PBE calculations with CP2K were performed for 9 films that contain zirconium, and the resulting band gap, electron affinity and surface energy are given in the table.

```
crystal            crystal structure    film  band gap (eV)  electron affinity (eV)  surface energy (J/m²)
ZrWN2O2(010)                      Pc  15.3 Å           1.71                     5.0                    0.3
ZrGeTe4(110)                  Cmc2_1   3.8 Å           1.16                     3.8                    0.3
CaZrSb2(11-20)                  R-3m   4.2 Å           0.87                     3.8                    0.6
ZrHf2TiO8(010)                  Cmm2   6.8 Å           3.36                     4.0                    0.7
ZrSiO4(001)                   I4_1/a  13.3 Å           3.98                     3.6                    0.9
Sr2ZrTiO6(100)                  I4/m  11.4 Å           2.93                     3.2                    1.0
CaZrCu2Sn2(11-20)                R3m   4.5 Å           0.24                     3.4                    1.1
Sr2ZrHfO6(100)                  I4/m   8.7 Å           3.67                     2.3                    1.2
Li2ZrO3(010)                    C2/c  13.6 Å           2.89                     2.6                    2.3
```

The electron affinities range from 2.3 eV for Sr2ZrHfO6(100) to 5.0 eV for ZrWN2O2(010). In most cases, the surface energy is lower where the electron affinity is larger. An exception is provided by ZrHf2TiO8(010) and ZrGeTe4(110): ZrHf2TiO8(010) has the larger electron affinity (4.0 eV against 3.8 eV), yet its surface energy is higher (0.7 J/m² against 0.3 J/m²).